The maximum gap near the Fermi level and maximum atomic spin moment of point defects in crystals that contain nickel from calculation

Calculated values of maximum gap near the Fermi level and maximum atomic spin moment for 6 point defects in crystals that contain nickel are collected in the table. All calculations used r2SCAN and were run in VASP. The crystal structures had been relaxed beforehand with PBE.

```
crystal    crystal structure                               defect  max. gap near the Fermi level (eV)  max. spin moment of an atom (μB)
K2NiF4                I4/mmm           Cr-doped, cell of 28 atoms                               1.661                               3.2
MnNiO3                   R-3                               25% Mg                               0.834                               3.1
Sr2NiTeO6               I4/m     H interstitial, cell of 31 atoms                               1.033                               1.6
RbNiCl3             P6_3/mmc         Rb vacancy, cell of 29 atoms                               2.027                               1.5
MgNiO2                  R-3m         Ni vacancy, cell of 27 atoms                               2.065                               1.5
Ga2NiS4                    –  Ni vacancy, sheet, cell of 27 atoms                               0.378                               1.1
```

No consistent trend links the maximum gap near the Fermi level to the maximum atomic spin moment here. The smallest maximum gap near the Fermi level, 0.378 eV, belongs to the Ni vacancy in Ga2NiS4, and the largest, 2.065 eV, to the Ni vacancy in MgNiO2.